Maximum atomic spin moment and maximum gap near the Fermi level for a set of point defects in crystals that contain oxygen

The 10 point defects in crystals that contain oxygen in the table are listed with their maximum atomic spin moment and maximum gap near the Fermi level. These were obtained from calculations with AM05 in VASP. Before these calculations, the structures were relaxed with PBE.

| crystal | crystal structure | defect | max. spin moment of an atom (μB) | max. gap near the Fermi level (eV) |
|---|---|---|---|---|
| WMoO6 | P4mm | O vacancy (next to 1 W), cell of 31 atoms | 0.005 | 0.294 |
| Na5Ag3O4 | I4/mmm | Na vacancy (10-fold site), cell of 23 atoms | 0.210 | 0.551 |
| ScInO3 | R3c | Pb-doped, cell of 40 atoms | 0.200 | 1.393 |
| MgTiB2O6 | R-3 | Ag-doped, cell of 40 atoms | 0.428 | 1.785 |
| Mg2GeSnO6 | R3 | Sb-doped, cell of 40 atoms | 0.214 | 2.199 |
| ZrO2 | Ccce | 6.25% N, −3.6% biaxial strain in the (110) plane | 0.423 | 2.559 |
| Mg2TiGeO6 | R3 | Mg-on-Ge antisite, cell of 40 atoms | 0.214 | 3.126 |
| HfSiO4 | I4_1/amd | Si vacancy, cell of 35 atoms | 0.698 | 4.279 |
| Al2O3 | R-3c | Si-doped, cell of 40 atoms | 0.348 | 4.366 |
| LuYAl2O6 | Imm2 | Lu vacancy, cell of 39 atoms | 0.452 | 4.657 |

In the table, the Lu vacancy in LuYAl2O6 has the largest maximum gap near the Fermi level, at 4.657 eV, and the O vacancy in WMoO6 has the smallest maximum gap near the Fermi level, at 0.294 eV. A larger maximum atomic spin moment generally goes with a larger maximum gap near the Fermi level. Ag-doped MgTiB2O6 and the Mg-on-Ge antisite in Mg2TiGeO6 run against this tendency. Ag-doped MgTiB2O6 has the larger maximum atomic spin moment, 0.428 μB against 0.214 μB, but its maximum gap near the Fermi level, 1.785 eV, is smaller than the 3.126 eV of the Mg-on-Ge antisite in Mg2TiGeO6. For the Na vacancy in Na5Ag3O4, the maximum atomic spin moment is 0.210 μB and the maximum gap near the Fermi level is 0.551 eV. For the Mg-on-Ge antisite in Mg2TiGeO6, these are 0.214 μB and 3.126 eV. The maximum atomic spin moment is nearly the same, the maximum gap near the Fermi level clearly is not.